The table lists the band gap and effective electron mass of 18 crystals of four elements, calculated with PBE+D3(BJ) in VASP. The geometries used were relaxed with PBEsol in advance. The mean atomic mass is fixed by the formula and does not depend on the calculations.

| crystal | structure | mean atomic mass (u) | band gap (eV) | electron mass (mₑ) |
|---|---|---|---|---|
| Mg2GeSnO6 | Cm | 33.6 | 0.4 | 0.26 |
| MgZn2Cd3O6 | P3m1 | 49.0 | 0.4 | 0.16 |
| MgZn3TeS3 | P3m1 | 55.5 | 0.4 | 0.17 |
| GaInCdO4 | R3m | 51.6 | 0.7 | 0.16 |
| AlGa4As4P | I-4m2 | 63.7 | 1.0 | 0.07 |
| BaSn2PbO6 | Amm2 | 67.8 | 1.2 | 0.24 |
| InGaZnO4 | R3m | 44.8 | 1.3 | 0.20 |
| KLaSn2O6 | P4/mmm | 51.1 | 1.5 | 0.21 |
| Mg3Zn2CdO6 | P3m1 | 34.3 | 1.6 | 0.30 |
| GeSnSeS3 | P1 | 61.1 | 1.8 | 0.31 |
| NaLiAg6I8 | F-43m | 105.8 | 1.9 | 0.22 |
| CsRbPb2Cl6 | P4/mmm | 84.5 | 1.9 | 0.26 |
| K5AuI2O2 | Pbam | 67.8 | 2.1 | 0.79 |
| LiAgCO3 | Cc | 29.1 | 2.1 | 0.67 |
| Al6GaBN8 | F-43m | 22.2 | 3.2 | 0.44 |
| Na3Li3CdBr8 | C2/m | 56.1 | 3.4 | 0.39 |
| Na4Li2CdBr8 | I4/mmm | 57.2 | 3.4 | 0.39 |
| CsKB6H6 | F-43m | 17.4 | 4.6 | 0.87 |

The largest effective electron mass belongs to CsKB6H6 and the smallest effective electron mass to AlGa4As4P. On the whole, the effective electron mass rises with the band gap. For InGaZnO4 and Mg2GeSnO6 the order is different: InGaZnO4 has the larger band gap (1.3 eV versus 0.4 eV), while its effective electron mass (0.20 mₑ) is smaller than that of Mg2GeSnO6 (0.26 mₑ). Another exception is AlGa4As4P. Although it has a larger band gap than MgZn3TeS3 (1.0 eV compared with 0.4 eV), its effective electron mass of 0.07 mₑ is smaller than the 0.17 mₑ found for MgZn3TeS3. The mean effective electron mass is 0.62 mₑ over the 3 crystals that contain potassium and 0.28 mₑ over the remainder.